Calculations with LAK in VASP supplied the mean nearest-neighbour distance and formation energy for the 11 crystals of space group P2/m listed here. Unlike the other columns, the mean atomic mass was not calculated but derived from each formula.

| crystal | mean nearest-neighbour distance (Å) | mean atomic mass (u) | formation energy (eV/atom) |
|---|---|---|---|
| Cd4SiSnO8 | 2.048 | 51.7 | -1.7897 |
| LuScF6 | 2.139 | 41.7 | -4.4051 |
| LuYF6 | 2.210 | 47.2 | -4.5355 |
| LaLuF6 | 2.258 | 53.5 | -4.4985 |
| CoNi2RuSi8 | 2.328 | 41.8 | -0.2053 |
| CoIr2RuSi8 | 2.358 | 64.1 | -0.3040 |
| ZrTiSi2 | 2.624 | 48.8 | -0.4441 |
| TaNbAs4 | 2.633 | 95.6 | -0.4693 |
| TiTaNb2Re4 | 2.732 | 144.9 | -0.3083 |
| BaCaMg4As4 | 2.775 | 57.4 | -1.0028 |
| CsLuSeS | 2.975 | 104.7 | -1.9871 |

Broadly speaking, mean atomic mass and mean nearest-neighbour distance increase together in this table. One departure from the rule concerns Cd4SiSnO8 and CoNi2RuSi8. Although Cd4SiSnO8 has the higher mean atomic mass (51.7 u, compared with 41.8 u), its mean nearest-neighbour distance of 2.048 Å is smaller than the 2.328 Å of CoNi2RuSi8. Among these crystals, CsLuSeS has the largest mean nearest-neighbour distance, at 2.975 Å, and Cd4SiSnO8 the smallest, at 2.048 Å.